### Crystals that contain aluminium: calculated band gaps

For 6 crystals that contain aluminium we collect here the band gaps, obtained from calculations with HSEsol in the unnamed plane-wave code. The crystal structures had been relaxed beforehand with r2SCAN. The mean atomic mass is included for reference. It comes from the formula, not from the calculations.

```
crystal            mean atomic mass (u)  band gap (eV)
Ti5Al4Cu (P4/mmm)                    41           0.00
AlSb (Cmcm)                          74           0.00
Al4CuIr5 (P4/mmm)                   113           0.00
Al2In2As3P (Pmm2)                    67           1.61
AlInO3 (I4/mcm)                      38           2.10
Ti2AlCuO6 (R3)                       28           2.25
```

On the whole, the mean atomic mass is lower in crystals whose band gap is larger, although not in every case. A counterexample is provided by Al2In2As3P and Ti5Al4Cu. With a band gap of 1.61 eV, Al2In2As3P lies above Ti5Al4Cu at 0.00 eV, but its mean atomic mass, at 67 u, is higher than the 41 u found for Ti5Al4Cu.